Listed: transverse speed of sound and volume per atom of 8 crystals of space group R3m, computed with SevenNet-0+D3(BJ) in SevenNet.

```
crystal      transverse speed of sound (km/s)  volume per atom (Å³)
Si6GeC7                                   5.7                 10.52
Mg2Zn3Cd2S7                               2.4                 21.82
Ga5As4P                                   2.3                 22.30
ZnAlAsSe                                  2.4                 22.64
MgCdS2                                    2.2                 23.69
MgCdSe2                                   1.8                 27.26
Sb2As2Te5Se                               1.2                 28.34
MgCdTe2                                   1.4                 33.79
```

Of all entries, MgCdTe2 has the largest volume per atom (33.79 Å³) and Si6GeC7 the smallest (10.52 Å³). Where the transverse speed of sound is higher, the volume per atom is usually smaller. Compare ZnAlAsSe (transverse speed of sound 2.4 km/s, volume per atom 22.64 Å³) with Ga5As4P (transverse speed of sound 2.3 km/s, volume per atom 22.30 Å³). ZnAlAsSe has the higher transverse speed of sound, yet the larger volume per atom.

These calculations do not establish that every crystal listed can be made. Some of them exist only on paper.